Surface energy and mean nearest-neighbour distance of films that contain germanium

For 14 films that contain germanium the calculated surface energy and mean nearest-neighbour distance are given below. The calculations used PET-OMAD-S and were run in UPET.

```
crystal          crystal structure    film  surface energy (J/m²)  mean nearest-neighbour distance (Å)
Ga2SiGeO7(010)                  Cm   4.1 Å                    1.7                               1.7688
SiGeC(11-20)                  P3m1   8.3 Å                    1.0                               1.9196
Cu2GeS3(010)                    Cc  16.7 Å                    0.4                               2.2317
NiRuGe4(11-20)                R-3m   6.1 Å                    1.1                               2.4232
HgGeSe2(100)                Pmn2_1   5.9 Å                    0.4                               2.4274
PtGe2(100)                    Pnnm  14.4 Å                    1.6                               2.4640
RuGe(001)                    P2_13   7.3 Å                    1.9                               2.4716
Pd5PtGe3(010)                 Amm2  17.3 Å                    1.5                               2.4895
W2MoSi4Ge2(100)               Fmm2   4.6 Å                    2.0                               2.5390
LaRhGe3(100)                  I4mm   8.9 Å                    0.9                               2.5604
WMoSi2Ge2(100)                Cmmm   7.0 Å                    1.9                               2.5762
MoGe2(110)                  I4/mmm   9.4 Å                    1.6                               2.6052
GeTe(11-20)                    R3m   6.2 Å                    0.5                               2.6923
K3AuGe4(100)                  Pmmn   9.9 Å                    0.3                               2.7999
```

Of all entries, W2MoSi4Ge2(100) shows the highest surface energy (2.0 J/m²) and K3AuGe4(100) the lowest (0.3 J/m²). Sorting by surface energy does not bring the mean nearest-neighbour distances into any recognisable order. Among the 3 crystals that contain molybdenum, the mean surface energy is 1.8 J/m², compared with 1.0 J/m² for the remaining ones.